**Calculated values of formation energy and density for crystals that contain palladium**

Using PBEsol in VASP, we calculated the formation energy and density of 12 crystals that contain palladium, which the table below summarizes. Unlike the other columns, the mean atomic mass is derived from the formula rather than calculated.

| crystal | structure | mean atomic mass (u) | formation energy (eV/atom) | density (g/cm³) |
|---|---|---|---|---|
| LaPdSn | P-62m | 121.35 | −0.971 | 8.69 |
| RbInPdO3 | Imm2 | 59.12 | −0.894 | 6.93 |
| Pd5Pt3Si7Ge | Pm | 86.66 | −0.652 | 9.69 |
| Ti2PdIrSi4 | Pm | 63.34 | −0.590 | 7.41 |
| Ni2PdIrSi2Ge2 | Pm | 77.18 | −0.509 | 9.28 |
| TaPd3 | P6_3/mmc | 125.05 | −0.481 | 13.88 |
| EuAl9NiPd | P-6m2 | 46.66 | −0.380 | 4.36 |
| Co2PdB | Pnma | 58.77 | −0.165 | 9.66 |
| Pd2Pb3 | P-3m1 | 166.89 | −0.145 | 11.98 |
| In3Pd | I4/mmm | 112.72 | −0.108 | 9.10 |
| FeNiPd | Imm2 | 73.65 | −0.035 | 9.99 |
| In3AuPd4 | P-6m2 | 120.89 | 0.002 | 11.09 |

The mean atomic mass mostly increases together with the density. Compared with LaPdSn, FeNiPd has a higher density (9.99 g/cm³ against 8.69 g/cm³) but a lower mean atomic mass (73.65 u against 121.35 u), contrary to the trend. Despite its heavier atoms, LaPdSn has the lower density. Its volume per atom is 23.18 Å³, compared with 12.24 Å³ for FeNiPd.